Using VASP 6.6.1 at the PBEsol level, we calculated the Poisson's ratio, volume per atom and bulk modulus of 10 crystals of space group F-43m. The results are tabulated below.

| crystal | Poisson's ratio | volume per atom (Å³) | bulk modulus (GPa) |
|---|---|---|---|
| Li2ZnGe | 0.18 | 14.0 | 54.75 |
| Li2InNi | 0.30 | 14.3 | 64.21 |
| Li2AuSn | 0.31 | 16.7 | 65.97 |
| MgAl4CdS8 | 0.32 | 19.0 | 86.12 |
| Li2GaPt | 0.33 | 13.4 | 92.71 |
| BaSrScTaO6 | 0.25 | 13.5 | 164.28 |
| Mg4SiGeO8 | 0.24 | 9.7 | 176.10 |
| BaTaAlPbO6 | 0.26 | 12.3 | 181.73 |
| TiCu4Ru | 0.38 | 12.3 | 192.64 |
| Si4GePbN8 | 0.23 | 9.6 | 247.23 |

On the whole, the bulk modulus tends to fall as the volume per atom rises. For MgAl4CdS8 and Li2ZnGe the pattern is reversed: MgAl4CdS8 has the larger volume per atom (19.0 Å³ vs 14.0 Å³) but the higher bulk modulus (86.12 GPa vs 54.75 GPa). The mean volume per atom is 11.1 Å³ among the 3 crystals that contain germanium and 14.5 Å³ among the rest.